Calculations with revTPSS in VASP 6.6.1 provide the lattice parameter c, band gap and volume per atom of the 10 crystals of space group P4/nmm shown in the table below.

| crystal | c (Å) | band gap (eV) | volume per atom (Å³) |
|---|---|---|---|
| KMgP | 7.62 | 1.9 | 25.22 |
| NaMgAs | 7.17 | 1.2 | 23.10 |
| CsMgBi | 9.14 | 0.7 | 38.88 |
| RbMgBi | 8.77 | 0.5 | 36.36 |
| RhRu | 7.59 | 0.0 | 13.59 |
| MgCuAs | 6.26 | 0.0 | 16.75 |
| IrRu | 7.62 | 0.0 | 13.78 |
| NiRu | 7.04 | 0.0 | 12.02 |
| PdRu | 7.71 | 0.0 | 14.05 |
| SrGeN2 | 7.74 | 0.0 | 14.00 |

A larger volume per atom is, for the most part, accompanied by a larger band gap. One departure concerns CsMgBi and KMgP. With a volume per atom of 38.88 Å³, CsMgBi exceeds KMgP (25.22 Å³), while its band gap, at 0.7 eV, is smaller than that of KMgP, at 1.9 eV.